### Crystals that contain oxygen: minimum optical phonon frequency, maximum zone-centre phonon frequency without LO shift, volume per atom and band gap

Below are the minimum optical phonon frequency, maximum zone-centre phonon frequency without LO shift, volume per atom and band gap of 6 crystals that contain oxygen. All values come from optB88-vdW calculations run in CP2K.

```
crystal,structure,min. optical phonon at Γ (cm⁻¹),"max. phonon at Γ, no LO shift (cm⁻¹)",volume per atom (Å³),band gap (eV)
GeO2,rutile,173.36,786.4,9.8,1.11
HfO2,P4_2/nmc,-84.29,647.6,11.1,4.83
SrRu2O6,P-31m,94.21,639.4,13.9,0.00
RbNbO3,Amm2,37.37,624.6,13.9,2.22
Sr2HfO4,I4/mmm,48.64,610.4,15.3,3.82
GeSnO2,P4mm,-58.25,397.8,17.4,1.15
```

Across the table, the minimum optical phonon frequency tends to be lower in crystals whose band gap is larger. Sr2HfO4 departs from this pattern relative to GeSnO2. Its band gap is larger, 3.82 eV against 1.15 eV, while its minimum optical phonon frequency is higher, 48.64 cm⁻¹ against -58.25 cm⁻¹.

In this table, a negative phonon frequency stands for an imaginary one and indicates that the structure is unstable as given.